For 14 crystals that contain caesium, the band gap and effective electron mass were calculated with LDA, using CP2K. The results are given in the following table. Structural relaxation had been carried out earlier with r2SCAN, not with the method of these calculations. The column for mean atomic mass is obtained from the formula of each crystal and not from the calculations.

\begin{tabular}{lrrrr}
\hline
crystal & structure & mean atomic mass (u) & band gap (eV) & electron mass (mₑ) \\
\hline
Cs3K2AgSb2 & R-3m & 104 & 0.849 & 0.16 \\
CsCuCl2 & Cmcm & 67 & 1.804 & 0.33 \\
Cs2AgBiCl6 & Fm-3m & 80 & 1.442 & 0.35 \\
CsNaCl2 & Cmcm & 57 & 4.363 & 0.39 \\
Cs4GeSnI7Cl5 & P1 & 99 & 0.391 & 0.40 \\
CsKCl2 & Cmcm & 61 & 4.184 & 0.43 \\
CsK2NaCl4 & Amm2 & 47 & 3.433 & 0.45 \\
Cs4GeSnICl11 & Cm & 69 & 1.504 & 0.52 \\
Cs4GeSnCl12 & R-3m & 64 & 2.178 & 0.60 \\
Cs2ScCoBr6 & P-3m1 & 85 & 0.471 & 0.67 \\
CsCdAs3O6 & R3 & 51 & 2.408 & 0.95 \\
CsHgAs3O6 & R3 & 59 & 1.449 & 1.00 \\
CsRbAl2As2O7 & Imm2 & 41 & 3.588 & 1.15 \\
Cs2NaLaCl6 & P4/mmm & 64 & 3.485 & 1.52 \\
\hline
\end{tabular}

As a tendency, the crystals whose band gap is larger show a lower mean atomic mass. An exception is found in CsKCl2 and CsK2NaCl4: the band gap of CsKCl2 is larger (4.184 eV against 3.433 eV), but its mean atomic mass of 61 u is higher than the 47 u of CsK2NaCl4. For the 3 entries that contain sodium, the mean band gap comes to 3.760 eV. The rest of the table averages 1.843 eV.